# Films that contain silicon and their calculated surface energy and density of states near the Fermi level

Calculations with LDA in VASP give the surface energy and density of states near the Fermi level for the 9 films that contain silicon in the table below.

```
crystal	crystal structure	film	surface energy (J/m²)	DOS within 0.2 eV of the Fermi level (states/eV per atom)
NaAlSi(100)	P4/nmm	6.1 Å	0.8	0.292
NiSi(001)	Pnma	13.7 Å	2.2	0.375
NiIr2Si6(100)	Immm	5.9 Å	1.7	0.494
Co2NiSi6(10-10)	P-3m1	6.5 Å	2.2	0.500
PdPtSi2(010)	Pmn2_1	5.5 Å	1.9	0.656
VSi2(001)	Fddd	8.3 Å	2.4	0.856
FeCoRuSi(110)	F-43m	8.0 Å	2.5	0.892
TiSi(010)	Pnma	3.6 Å	2.3	0.908
WMoSi4(100)	C2/m	3.9 Å	2.7	1.177
```

Crystals with a higher density of states near the Fermi level mostly have a higher surface energy as well. PdPtSi2(010) and NiSi(001) go against this. Although PdPtSi2(010) has the higher density of states near the Fermi level of the two (0.656 states/eV per atom and 0.375 states/eV per atom), its surface energy of 1.9 J/m² is lower than the 2.2 J/m² of NiSi(001). The density of states near the Fermi level is highest for WMoSi4(100), at 1.177 states/eV per atom, and lowest for NaAlSi(100), at 0.292 states/eV per atom. The mean density of states near the Fermi level is 0.456 states/eV per atom for the 3 crystals that contain nickel and 0.797 states/eV per atom for all the others.